Table of formation energy and volume per atom for crystals of space group I4/mmm

The following table summarises the formation energy and volume per atom of 13 crystals of space group I4/mmm, each calculated with PBEsol as implemented in VASP 6.6.1.

```
crystal        formation energy (eV/atom)  volume per atom (Å³)
Fe2CoPt5                          -0.1645                13.796
Rb3CrBr6                          -1.4105                38.926
TaNb2P3                           -0.6221                15.845
ZrTi3H8                           -0.5987                 7.473
InTl5Bi6                           0.0406                29.572
Ba4BiSb2AsO12                     -2.1018                14.728
InAu3Bi2                          -0.0259                24.129
Hf5TiCr2N8                        -1.6038                10.591
La2MnO4                           -2.8529                13.213
K5Cd2As3                          -0.2320                29.525
SrCaBi                            -0.7280                34.894
BaCaBi                            -0.7219                36.057
KFe2P2                            -0.5726                17.403
```

No clear trend links the formation energy to the volume per atom in this table. Among the crystals in the table, InTl5Bi6 has the highest formation energy (0.0406 eV/atom) and La2MnO4 has the lowest formation energy (-2.8529 eV/atom).